The volume per atom, density and lattice parameter c listed here for 6 crystals of space group P-42c are calculated values (PBEsol, VASP 6.6.1). The mean atomic mass follows directly from each formula and is not an output of the calculations.

```json
[
  {"crystal": "Cu2ZnSnS4", "volume per atom (Å³)": 19.4, "mean atomic mass (u)": 55, "density (g/cm³)": 4.7, "c (Å)": 10.757},
  {"crystal": "AlAgCl4", "volume per atom (Å³)": 28.8, "mean atomic mass (u)": 46, "density (g/cm³)": 2.7, "c (Å)": 10.295},
  {"crystal": "LiAlCl4", "volume per atom (Å³)": 26.5, "mean atomic mass (u)": 29, "density (g/cm³)": 1.8, "c (Å)": 9.917},
  {"crystal": "AlCuCl4", "volume per atom (Å³)": 24.1, "mean atomic mass (u)": 39, "density (g/cm³)": 2.7, "c (Å)": 9.872},
  {"crystal": "KLaZrSnO6", "volume per atom (Å³)": 13.5, "mean atomic mass (u)": 48, "density (g/cm³)": 6.0, "c (Å)": 8.333},
  {"crystal": "LiMnPO4", "volume per atom (Å³)": 12.5, "mean atomic mass (u)": 22, "density (g/cm³)": 3.0, "c (Å)": 7.474}
]
```

A larger volume per atom generally goes with a larger lattice parameter c here, though not in every case. The tendency fails for LiAlCl4 compared with Cu2ZnSnS4. Its volume per atom is larger (26.5 Å³ against 19.4 Å³), but its lattice parameter c is smaller (9.917 Å against 10.757 Å). Averaged over the 3 crystals that contain chlorine, the lattice parameter c is 10.028 Å, against 8.855 Å for the rest. No crystal in the table exceeds Cu2ZnSnS4 in lattice parameter c (10.757 Å), and none falls below LiMnPO4 (7.474 Å).